### Films that contain silicon compared by density of states near the Fermi level and work function

The following table brings together 10 films that contain silicon, with density of states near the Fermi level and work function for each, as calculated with LDA in the program GPAW 26.7.0. These calculations started from structures already relaxed with PBE.

| crystal | crystal structure | film | DOS within 0.2 eV of the Fermi level (states/eV per atom) | work function (eV) |
|---|---|---|---|---|
| TiSi(010) | Cmmm | 10.5 Å | 0.7 | 3.90 |
| W3Si5Ge(010) | Fmm2 | 6.9 Å | 0.7 | 4.60 |
| HfTiSi2Ge2(110) | F222 | 6.5 Å | 0.5 | 4.77 |
| Ti2SiGe(110) | – | 7 Å, Ge at the surface | 0.9 | 4.79 |
| TiTaSi4(100) | Amm2 | 5.3 Å | 0.7 | 4.81 |
| PtSi(001) | Pnma | 12.0 Å | 0.3 | 4.91 |
| WSiC2(11-20) | R3m | 9.3 Å | 0.4 | 4.93 |
| NiPtSi2(110) | Pmc2_1 | 9.0 Å | 0.4 | 4.99 |
| NiSi(100) | Pnma | 10.3 Å | 0.4 | 5.04 |
| W2MoSi6(001) | Immm | 19.4 Å | 0.3 | 5.14 |

The largest work function in the table belongs to W2MoSi6(001), at 5.14 eV, while TiSi(010) sits at the other end with 3.90 eV. Broadly speaking, a higher density of states near the Fermi level goes hand in hand with a smaller work function in this table. The comparison between NiSi(100) and PtSi(001) breaks the pattern. The density of states near the Fermi level is 0.4 states/eV per atom for NiSi(100) and 0.3 states/eV per atom for PtSi(001), but the work function of NiSi(100), 5.04 eV, is larger than the 4.91 eV found for PtSi(001). The 4 crystals in the table that contain titanium have a mean work function of 4.57 eV, compared with 4.93 eV for the rest.